Computed defect formation energy, outward shift of the neighbours and maximum shift of a host atom of selected point defects in crystals that contain aluminium

For 9 point defects in crystals that contain aluminium, the defect formation energy, outward shift of the neighbours and maximum shift of a host atom given here were calculated with PET-OMat-S, using UPET.

```
crystal,crystal structure,defect,defect formation energy (eV),mean outward shift of neighbours (Å),max. shift of a host atom (Å)
AlIn3O6,R3,"Al vacancy, cell of 39 atoms",11.950,0.26,0.29
Sc4Al3GaN8,Pm,"Al vacancy (site 1 of 3), cell of 31 atoms",6.626,0.19,0.25
Al3As2P,P3m1,"Al vacancy (next to 3 As and 1 P), cell of 23 atoms",4.051,-0.02,0.14
AlGaAg2Te4,I-4,"Al vacancy, cell of 31 atoms",2.586,-0.21,0.26
Sc2AlInN4,Pmm2,"N vacancy (site 1 of 4), cell of 31 atoms",2.048,-0.01,0.69
ThAl2Au2,P4/nmm,"Au vacancy (4-fold site), cell of 29 atoms",1.928,-0.25,0.25
Al4CoNiRu2,R-3m,"Co vacancy, cell of 31 atoms",1.765,-0.03,0.05
Al2Ni,CdI2 type,"Ni vacancy, cell of 26 atoms",1.572,-0.09,0.10
AlCuTe2,P-3m1,"Cu-on-Te antisite, cell of 36 atoms",0.488,-0.55,1.31
```

The outward shift of the neighbours and the defect formation energy tend to rise together: a larger outward shift of the neighbours usually comes with a higher defect formation energy. The Co vacancy in Al4CoNiRu2 goes against this trend. Its outward shift of the neighbours is larger than that of the Al vacancy in AlGaAg2Te4, -0.03 Å against -0.21 Å. Yet its defect formation energy is lower, 1.765 eV against 2.586 eV. The defects are neutral, and their energies are given for atoms exchanged with the pure elements.